For 15 crystals that contain germanium, the formation energy and mean nearest-neighbour distance given here were calculated with MACE-MPA-0, using MACE 0.3.16. The column giving the mean atomic mass follows from the formula and therefore carries no computational uncertainty.

| crystal | structure | mean atomic mass (u) | formation energy (eV/atom) | mean nearest-neighbour distance (Å) |
|---|---|---|---|---|
| GeBi2Te2S2 | I-4m2 | 116 | -0.088 | 2.87 |
| LuTiGe | P4/nmm | 98 | -0.716 | 2.80 |
| Ge2SnSe3 | Cm | 83 | -0.280 | 2.74 |
| Ge5Sn | I-4m2 | 80 | 0.033 | 2.52 |
| MnAlGe | P4/nmm | 52 | -0.237 | 2.50 |
| Si3Ge4Sn | I-42m | 62 | 0.064 | 2.45 |
| CoPt3Si3Ge | Pm | 100 | -0.596 | 2.40 |
| Si3Ge | P2/m | 39 | 0.004 | 2.38 |
| CoNi3Ge4 | Pm | 66 | -0.295 | 2.35 |
| ZnCu2GeSe2S2 | C2 | 61 | -0.409 | 2.34 |
| HfCo4Ge6 | I-42m | 77 | -0.293 | 2.33 |
| GeSnO3 | cubic perovskite | 48 | -1.125 | 2.19 |
| GeSn3O8 | Pmm2 | 46 | -1.779 | 2.00 |
| YInGe2O7 | C2 | 42 | -2.275 | 1.85 |
| Ti3GeO8 | P3 | 29 | -2.823 | 1.79 |

The mean nearest-neighbour distance and the formation energy tend to increase together: where the mean nearest-neighbour distance is larger, the formation energy is mostly higher too. One departure from this pattern concerns LuTiGe and Si3Ge. The mean nearest-neighbour distance of LuTiGe is larger (2.80 Å against 2.38 Å), while its formation energy is lower (-0.716 eV/atom against 0.004 eV/atom). A mean formation energy of -2.000 eV/atom is found for the 4 entries that contain oxygen, compared with -0.256 eV/atom for the rest of the table. At the upper end of the formation energy values stands Si3Ge4Sn, with 0.064 eV/atom. At the lower end stands Ti3GeO8, with -2.823 eV/atom.